## Formation energy and maximum zone-centre phonon frequency without LO shift of crystals that contain bromine from calculation

The table lists 11 crystals that contain bromine with their formation energy and maximum zone-centre phonon frequency without LO shift, calculated with PBE+D3(BJ) in Quantum ESPRESSO 7.5.

| crystal | structure | formation energy (eV/atom) | max. phonon at Γ, no LO shift (cm⁻¹) |
|---|---|---|---|
| Ca2H2BrCl | P4mm | -1.597 | 1031.25 |
| Al2Se2BrCl | Pmm2 | -1.080 | 384.35 |
| LiAlBr4 | Cmmm | -1.412 | 354.42 |
| CdGeBr6 | R3 | -0.832 | 221.24 |
| RbCaBr3 | cubic perovskite | -2.176 | 214.44 |
| Cd2AsBr | P3m1 | -0.312 | 196.17 |
| CdHgBr4 | P-4m2 | -0.828 | 188.30 |
| SrPbAsBr | Pmm2 | -0.826 | 179.30 |
| RbCdBr3 | cubic perovskite | -1.411 | 161.61 |
| RbPbBr3 | cubic perovskite | -1.438 | 107.94 |
| RbGeBr3 | cubic perovskite | -1.307 | 81.32 |

The maximum zone-centre phonon frequency without LO shift ranges from 81.32 cm⁻¹ for RbGeBr3 to 1031.25 cm⁻¹ for Ca2H2BrCl. In this table, the maximum zone-centre phonon frequency without LO shift and the formation energy show no clear relation.